For 9 crystals of space group P3m1, the minimum direct gap and effective hole mass were computed with WC in GPAW. The table shows them. The structures used here were relaxed beforehand with PBEsol. The mean atomic masses are taken from the formulas and were not calculated.

| crystal | minimum direct gap (eV) | mean atomic mass (u) | hole mass (mₑ) |
|---|---|---|---|
| Al2GaSb3 | 0.485 | 81.49 | 0.1 |
| ZrSi7C8 | 0.988 | 23.99 | 0.9 |
| MgZn2Te3 | 1.281 | 89.64 | 0.2 |
| MgZn2Se3 | 1.416 | 65.33 | 0.3 |
| MgCd2S3 | 1.465 | 57.55 | 0.4 |
| Al2BSbP2 | 1.544 | 41.41 | 0.3 |
| Mg3Cd3SeS5 | 1.565 | 54.12 | 0.5 |
| MgZn2S3 | 2.218 | 41.87 | 0.4 |
| Si7GeC8 | 3.256 | 22.83 | 0.6 |

There is a tendency for the mean atomic mass to be lower in crystals whose effective hole mass is larger. MgCd2S3 and Al2BSbP2 go against this. The effective hole mass of MgCd2S3 is larger (0.4 mₑ against 0.3 mₑ), but its mean atomic mass is higher (57.55 u against 41.41 u). With one element replaced by the next down its group, the effective hole mass falls throughout: MgZn2S3 0.4 mₑ, MgZn2Se3 0.3 mₑ, MgZn2Te3 0.2 mₑ.